**Survey of density and minimum direct gap across crystals that contain oxygen**

We consider 14 crystals that contain oxygen. Their density and minimum direct gap were computed in VASP 6.6.1 at the PBE level and are listed below. The column for mean atomic mass is taken from the formula alone, not from the calculations.

| crystal | structure | density (g/cm³) | mean atomic mass (u) | minimum direct gap (eV) |
|---|---|---|---|---|
| RbPb2IO6 | Fm-3m | 7.1 | 72.28 | 1.9 |
| InAgW2O8 | I-4 | 7.7 | 59.86 | 0.8 |
| Sr2ZrPbO6 | Pmm2 | 6.2 | 56.97 | 1.2 |
| LuY2ClO4 | P4/mmm | 5.6 | 56.53 | 2.2 |
| Y2O3 | P6/mmm | 4.0 | 45.16 | 2.2 |
| Y2O3 | R-3m | 2.8 | 45.16 | 1.9 |
| Mg2HfSnO6 | I4/m | 6.0 | 44.18 | 2.1 |
| YGa2InO6 | P-3m1 | 5.9 | 43.92 | 2.0 |
| MgZnSn2O6 | Pmc2_1 | 6.1 | 42.31 | 1.5 |
| ZnO | P6_422 | 6.1 | 40.69 | 0.7 |
| Ti3N2O3 | Cmc2_1 | 3.9 | 27.45 | 1.8 |
| TiSiN2O | P2_1 | 2.8 | 23.99 | 2.4 |
| LiAlO2 | I4_1/amd | 3.4 | 16.48 | 6.0 |
| Li2CO3 | C2/m | 2.2 | 12.31 | 4.7 |

Of all entries, LiAlO2 has the largest minimum direct gap (6.0 eV). At the other end stands ZnO, with 0.7 eV. An inverse trend is visible. Crystals with a larger minimum direct gap mostly show a lower density. Not every pair follows this. LuY2ClO4 has a minimum direct gap of 2.2 eV, and Y2O3 (R-3m) one of 1.9 eV. The density of LuY2ClO4 is higher, however, at 5.6 g/cm³ compared with 2.8 g/cm³.